# Mean nearest-neighbour distance, minimum optical phonon frequency and maximum zone-centre phonon frequency without LO shift of crystals of space group C222

For 8 crystals of space group C222, the mean nearest-neighbour distance, minimum optical phonon frequency and maximum zone-centre phonon frequency without LO shift were calculated at the PBEsol level using SIESTA 5.4.2. The results are collected in the following table.

```
crystal  mean nearest-neighbour distance (Å)  min. optical phonon at Γ (cm⁻¹)  max. phonon at Γ, no LO shift (cm⁻¹)
GaInSb2                                2.892                             30.4                                   154
NiAuSn8                                2.732                             41.7                                   175
In2SbP                                 2.794                             21.5                                   215
InBSb2                                 2.589                             26.9                                   452
In8AuSb                                2.871                             25.2                                   148
In8AuPd                                2.788                             31.8                                   159
In8AgAu                                2.855                             27.1                                   153
In8NiAu                                2.696                             37.3                                   188
```

In general, the higher the maximum zone-centre phonon frequency without LO shift, the smaller the mean nearest-neighbour distance, although the trend is not strict. Compare In2SbP and NiAuSn8: the maximum zone-centre phonon frequency without LO shift is 215 cm⁻¹ for In2SbP and 175 cm⁻¹ for NiAuSn8, so In2SbP has the higher maximum zone-centre phonon frequency without LO shift. Its mean nearest-neighbour distance, however, is larger: 2.794 Å against 2.732 Å. Reading down the mean nearest-neighbour distance column, the largest value is that of GaInSb2, 2.892 Å, and the smallest value is that of InBSb2, 2.589 Å.